**Calculated shear modulus, density and longitudinal speed of sound of crystals that contain lithium**

The table gives calculated values for 12 crystals that contain lithium. It shows the shear modulus, density and longitudinal speed of sound. We used MACE-MPA-0 in MACE for all of them.

| crystal | structure | shear modulus (GPa) | density (g/cm³) | longitudinal speed of sound (km/s) |
|---|---|---|---|---|
| LiAuTe4 | P2/c | 9 | 6.55 | 2.3 |
| Li2HgSiTeSe3 | P1 | 12 | 4.71 | 3.0 |
| LiGa2Ag | P2/m | 17 | 6.41 | 3.4 |
| Li4IBr3 | Pm-3m | 14 | 3.58 | 3.4 |
| LiAuGe | P6_3/mmc | 23 | 9.00 | 3.4 |
| CaLiCu4 | Cmmm | 28 | 5.17 | 4.2 |
| KLi2CuO2 | I4mm | 17 | 3.03 | 4.8 |
| Li4Zn4As3P | P-43m | 36 | 4.35 | 5.0 |
| Li2AlGaO4 | C222_1 | 48 | 3.20 | 6.9 |
| Li3Al2GaO6 | P31m | 48 | 3.14 | 7.1 |
| Na3LiAl4O8 | C2 | 43 | 2.57 | 7.2 |
| Li4SiO4 | Cmcm | 54 | 2.33 | 8.3 |

There is a trend in the table. Crystals with a higher longitudinal speed of sound tend to have a lower density. LiGa2Ag does not fit the trend when compared with Li2HgSiTeSe3. It has the higher longitudinal speed of sound of the two (3.4 km/s and 3.0 km/s). However, its density is higher (6.41 g/cm³ and 4.71 g/cm³). Taking only the 5 crystals that contain oxygen, the mean density is 2.85 g/cm³. Taking all the others, it is 5.68 g/cm³.